The 6 crystals that contain silver in the following table were each treated with LDA in GPAW, and the table shows the calculated density of states near the Fermi level and net spin moment per atom. Before these calculations, all structures were relaxed using PBE.

| crystal | structure | DOS within 0.2 eV of the Fermi level (states/eV per atom) | net moment per atom (μB) |
|---|---|---|---|
| TiCoNiAg | P4mm | 0.362 | 0.000 |
| AlCoAg | P3m1 | 0.831 | 0.314 |
| CdNiAg3Se4 | P-43m | 0.801 | 0.044 |
| CoCu4Ag | Cm | 0.977 | 0.232 |
| Ga2FeAg | Amm2 | 0.639 | 0.545 |
| TiAlCoAg | P4mm | 0.913 | 0.000 |

For this set of crystals, the density of states near the Fermi level neither rises nor falls consistently with the net spin moment per atom.

Calculations of this kind do not tell us whether all of these crystals can actually be made, and some of them exist only on paper.